# Table of elastic constant C11 and volume per atom across crystals that contain antimony

For 8 crystals that contain antimony we calculated the elastic constant C11 and volume per atom with LDA, using SIESTA 5.4.2. The results are collected in the table below.

| crystal | C11 (GPa) | volume per atom (Å³) |
|---|---|---|
| Li2CuSb (F-43m) | 94 | 14.87 |
| Mg3Sb2 (P-3m1) | 83 | 25.42 |
| AuSb2 (fluorite) | 109 | 25.65 |
| GaSb (zinc blende) | 83 | 28.15 |
| BiSbTeSe2 (R3m) | 97 | 28.50 |
| AlSb (wurtzite) | 101 | 28.81 |
| Sn2SbCl (P-6m2) | 60 | 28.89 |
| Bi3Sb5 (R3m) | 96 | 31.35 |

The largest volume per atom in the table belongs to Bi3Sb5, and the smallest volume per atom belongs to Li2CuSb. In this table, volume per atom and elastic constant C11 show no clear relation to each other. With almost equal volume per atom, 28.50 Å³ for BiSbTeSe2 and 28.89 Å³ for Sn2SbCl, the two crystals still differ clearly in elastic constant C11, at 97 GPa and 60 GPa.